This table gives the elastic constant C11, formation energy and mean nearest-neighbour distance of 10 crystals of space group R-3m. The figures were calculated, using MACE-MPA-0+D3(BJ) within MACE 0.3.16.

| crystal | C11 (GPa) | formation energy (eV/atom) | mean nearest-neighbour distance (Å) |
|---|---|---|---|
| Mg4Zn3O7 | 307 | -2.3321 | 2.1162 |
| Cs2MgS2O6 | 109 | -2.0093 | 1.8950 |
| Zn2GaIn3O8 | 232 | -1.7693 | 2.0538 |
| Y2AlGa2N5 | 324 | -0.9571 | 2.1892 |
| Sn2SeS3 | 86 | -0.5224 | 2.5955 |
| Bi3SbS6 | 75 | -0.4523 | 2.7316 |
| Li7Cu2N3 | 139 | -0.4237 | 1.9641 |
| Bi3SbSe6 | 72 | -0.4150 | 2.8657 |
| MnBi2Te2Se2 | 63 | -0.3147 | 2.8522 |
| SiGe5N8 | 473 | -0.3107 | 1.9051 |

There is a tendency, rather than a strict rule, for a higher elastic constant C11 to accompany a smaller mean nearest-neighbour distance. The trend does not hold for Y2AlGa2N5 and Cs2MgS2O6. Although the elastic constant C11 of Y2AlGa2N5 is higher (324 GPa against 109 GPa), its mean nearest-neighbour distance of 2.1892 Å is larger than the 1.8950 Å of Cs2MgS2O6. Averaged over the 3 crystals that contain nitrogen, the elastic constant C11 is 312 GPa. For the remaining crystals it is 135 GPa.